Below are 8 crystals that contain nitrogen with their formation energy, mean nearest-neighbour distance, band gap and density. All values come from rev-vdW-DF2 calculations run in VASP.

```
crystal    structure  formation energy (eV/atom)  mean nearest-neighbour distance (Å)  band gap (eV)  density (g/cm³)
As4IN           P3m1                      0.2715                                2.506            0.0              5.7
Ta4WN4Cl4       P3m1                     -0.5294                                2.215            0.0              8.2
Nb3Mo3CN5       P4mm                     -0.6744                                2.170            0.0              8.5
Ga2B4P3N3       P3m1                      0.1792                                1.852            0.0              3.6
B2SbN3         P-3m1                     -0.0012                                1.724            0.5              4.2
BSbN2           Amm2                     -0.3020                                1.607            1.0              5.2
GaBN2           C2/m                     -0.5155                                1.546            2.4              3.9
GaN5O14          I-4                     -0.4938                                1.276            1.5              2.4
```

Crystals with a larger mean nearest-neighbour distance mostly have a smaller band gap. The tendency does not hold for GaBN2 and GaN5O14. With a mean nearest-neighbour distance of 1.546 Å against 1.276 Å, GaBN2 still has a band gap of 2.4 eV, which is larger than the 1.5 eV of GaN5O14. Among the 3 crystals that contain gallium, the band gap averages 1.3 eV. The other crystals average 0.3 eV.